# Computed ionisation energy and minimum direct gap for a set of sheets that contain tin

This table gives ionisation energy and minimum direct gap for 6 sheets that contain tin. The values are not measured. They were calculated with HSEsol, using VASP. The crystal structures were relaxed beforehand with a different method, rev-vdW-DF2.

| crystal | form | ionisation energy (eV) | minimum direct gap (eV) |
|---|---|---|---|
| ZrSnS4 | 2 layers | 7.20 | 1.568 |
| PtSnSe4 | single layer | 6.11 | 1.888 |
| SnSb2Te4 | 2 layers | 4.96 | 0.522 |
| GeSnSb4Te8 | 2 layers | 4.82 | 0.562 |
| SnSe | 2 layers | 4.75 | 1.428 |
| SnTe | 3 layers | 4.35 | 0.237 |

When the crystals are compared by ionisation energy, those with a higher ionisation energy mostly also have a larger minimum direct gap. SnSb2Te4 and SnSe do not follow this tendency. SnSb2Te4 has the higher ionisation energy (4.96 eV against 4.75 eV), but its minimum direct gap is smaller (0.522 eV against 1.428 eV). For the 3 crystals that contain tellurium, the mean ionisation energy is 4.71 eV, compared with 6.02 eV for the others.